The following 7 films that contain oxygen were calculated with PBE in SIESTA 5.4.2, and the table gives their minimum direct gap, electron affinity and ionisation energy. Structures were taken from a prior relaxation with r2SCAN.

| crystal | crystal structure | film | minimum direct gap (eV) | electron affinity (eV) | ionisation energy (eV) |
|---|---|---|---|---|---|
| AlGaO3(010) | Cc | 5.6 Å | 3.2 | 3.78 | 7.0 |
| HfTiO4(001) | C2/m | 19.6 Å | 3.2 | 3.37 | 6.5 |
| MoPbO4(001) | I4_1/a | 9.0 Å | 2.7 | 4.17 | 6.7 |
| Ca2PbO4(010) | Pbam | 9.7 Å | 1.9 | 3.14 | 4.8 |
| KNO3(11-20) | R3m | 5.5 Å | 3.3 | 2.48 | 5.8 |
| ZrTiO4(001) | P2_1 | 5.1 Å | 2.8 | 1.63 | 4.3 |
| ScAlO3(11-20) | R3c | 10.1 Å | 3.9 | 2.66 | 6.5 |

There is a tendency for the electron affinity to be larger in crystals whose ionisation energy is higher, with some exceptions. The tendency does not hold for AlGaO3(010) compared with MoPbO4(001). With a higher ionisation energy (7.0 eV, against 6.7 eV for MoPbO4(001)), AlGaO3(010) has a smaller electron affinity, 3.78 eV against 4.17 eV. The largest electron affinity in the table belongs to MoPbO4(001) (4.17 eV), the smallest to ZrTiO4(001) (1.63 eV).